Calculated values of formation energy, Fermi velocity, lattice parameter a and density of states near the Fermi level are given below for 8 crystals of the WC type that contain silver. All were obtained with PBEsol using VASP 6.6.1.

| crystal | formation energy (eV/atom) | mean Fermi velocity (×10⁵ m/s) | a (Å) | DOS within 0.2 eV of the Fermi level (states/eV per atom) |
|---|---|---|---|---|
| CuAg | 0.13 | 11.10 | 2.750 | 0.3 |
| NbAg | 0.25 | 5.52 | 2.811 | 0.8 |
| AgMo | 0.49 | 6.00 | 2.738 | 0.7 |
| ZnAg | −0.05 | 11.62 | 2.860 | 0.3 |
| CdAg | −0.05 | 12.23 | 2.993 | 0.3 |
| AgPd | −0.04 | 6.80 | 2.783 | 0.5 |
| AgPt | −0.04 | 8.68 | 2.758 | 0.4 |
| AgIr | 0.38 | 3.25 | 2.718 | 1.2 |

Where the formation energy is higher, the lattice parameter a is, as a rule, smaller. Against this trend, the lattice parameter a of NbAg (2.811 Å) is larger than that of AgPt (2.758 Å), even though the formation energy of NbAg (0.25 eV/atom) is higher than that of AgPt (−0.04 eV/atom).